For 20 crystals that contain mercury, the effective hole mass, effective electron mass and minimum direct gap listed here were obtained from calculations with GLLB-SC, carried out in GPAW 26.7.0. Before these calculations, the structures were relaxed with a different method, r2SCAN. The values of mean atomic mass are taken from the formula of each crystal and were not calculated. Calculations of this kind do not show whether all of these crystals can be made, and some of them exist only on paper.

| crystal | structure | hole mass (mₑ) | electron mass (mₑ) | minimum direct gap (eV) | mean atomic mass (u) |
|---|---|---|---|---|---|
| MgCdHgTe3 | Imm2 | 0.238 | 0.096 | 1.304 | 120.02 |
| HgTe | P3_221 | 0.684 | 0.455 | 1.341 | 164.09 |
| Zn2BeHg3S6 | Cm | 0.400 | 0.142 | 1.439 | 77.83 |
| HgTe | P3_121 | 0.684 | 0.455 | 1.331 | 164.09 |
| Zn5HgTe6 | P3m1 | 0.234 | 0.073 | 0.947 | 107.76 |
| Zn2CdHgTe4 | Cm | 0.142 | 0.059 | 0.832 | 119.27 |
| Mg2Cd3Hg3Se8 | P222 | 0.253 | 0.098 | 1.244 | 101.21 |
| Mg5HgS6 | P3m1 | 0.605 | 0.340 | 2.710 | 42.87 |
| MgCdHgTe3 | P3m1 | 0.195 | 0.068 | 0.840 | 120.02 |
| CaZnHgS3 | P3m1 | 0.581 | 0.178 | 1.827 | 67.04 |
| Mg2ZnHgTe3S | Pmm2 | 0.572 | 0.149 | 1.442 | 91.18 |
| K2Hg3Ge2S8 | C2 | 0.945 | 0.437 | 3.319 | 72.11 |
| Cd5HgS6 | Cm | 0.337 | 0.144 | 1.835 | 79.58 |
| CdHg5S6 | P1 | 1.487 | 0.457 | 2.411 | 108.98 |
| Zn3HgTe4 | P3m1 | 0.190 | 0.065 | 0.830 | 113.39 |
| ZnHgS2 | P3m1 | 0.340 | 0.114 | 1.065 | 82.52 |
| HgPb5S6 | P-6m2 | 0.307 | 0.415 | 1.668 | 119.08 |
| Ga2HgS4 | Ama2 | 0.546 | 0.243 | 1.706 | 66.90 |
| Cd5HgSeS5 | Cm | 0.411 | 0.133 | 1.653 | 83.49 |
| BaSrHgP2 | Cmc2_1 | 0.327 | 0.209 | 1.147 | 97.50 |

- The largest effective hole mass in the table belongs to CdHg5S6 (1.487 mₑ). The smallest is that of Zn2CdHgTe4 (0.142 mₑ).
- A tendency is apparent: the effective electron mass is mostly larger in those crystals where the effective hole mass is larger.
- Compare Mg2ZnHgTe3S and HgPb5S6: the effective hole mass is larger for Mg2ZnHgTe3S (0.572 mₑ against 0.307 mₑ), whereas the effective electron mass of Mg2ZnHgTe3S is smaller (0.149 mₑ against 0.415 mₑ). This does not follow the tendency.
- Another departure concerns Cd5HgSeS5 and BaSrHgP2. Although Cd5HgSeS5 possesses the larger effective hole mass of the two, 0.411 mₑ as opposed to 0.327 mₑ, its effective electron mass of 0.133 mₑ is smaller than that of BaSrHgP2, which is 0.209 mₑ.